## Computed surface energy and density of states near the Fermi level of films with (110) faces

Listed: 15 films with (110) faces, with their surface energy and density of states near the Fermi level from PBE calculations in the unnamed code.

```
crystal,crystal structure,film,surface energy (J/m²),DOS within 0.2 eV of the Fermi level (states/eV per atom)
NiPt(110),P4/mmm,11.5 Å,2.028,1.49
Co(110),fcc,8.7 Å,2.469,1.15
LaMg(110),CsCl type,8.4 Å,0.778,1.09
Fe3Si(110),Fm-3m,4.0 Å,2.204,1.08
WMoN(110),Imma,6.0 Å,2.634,0.93
YCu(110),CsCl type,12.1 Å,1.082,0.80
IrO2(110),rutile,16.0 Å,1.459,0.61
TaVC2(110),P4/mmm,8.6 Å,1.356,0.57
LaAs(110),rock salt,6.6 Å,1.166,0.55
HfC(110),rock salt,4.9 Å,3.668,0.49
Al2CoCu(110),P4/mmm,8.2 Å,1.547,0.49
PbBi(110),P4/mmm,5.0 Å,0.228,0.49
WB(110),I4_1/amd,5.6 Å,2.575,0.48
NiSi2(110),fluorite,9.6 Å,1.143,0.34
TiTaC2(110),P4/mmm,11.0 Å,1.554,0.32
```

Sorting by density of states near the Fermi level gives no clear order in the surface energy.